Let's look at 6 crystals of space group P4/nmm. We use UPET 0.3.1 with PET-OMAD-S to calculate their elastic constant C44, basal-plane thermal expansion coefficient at 300 K and longitudinal speed of sound, and the table sums them up.

```
crystal	C44 (GPa)	basal-plane thermal expansion coefficient at 300 K (×10⁻⁶/K)	longitudinal speed of sound (km/s)
HfGeS	68	9	5.0
TiSiSe	86	12	6.4
KLiSe	14	25	3.9
BaClF	19	25	3.9
CsLiSe	14	32	3.0
RbLiSe	12	36	3.4
```

The table shows a clear tendency. Crystals whose basal-plane thermal expansion coefficient at 300 K is larger mostly have a longitudinal speed of sound that is lower. Take TiSiSe and HfGeS. The basal-plane thermal expansion coefficient at 300 K of TiSiSe is larger, 12 ×10⁻⁶/K against 9 ×10⁻⁶/K, but its longitudinal speed of sound, 6.4 km/s, is higher than that of HfGeS, 5.0 km/s. The longitudinal speed of sound decreases all the way along this series, where only one element moves down its group: KLiSe 3.9 km/s, RbLiSe 3.4 km/s, CsLiSe 3.0 km/s. We get a mean longitudinal speed of sound of 3.4 km/s for the 3 crystals that contain lithium and 5.1 km/s for all the others.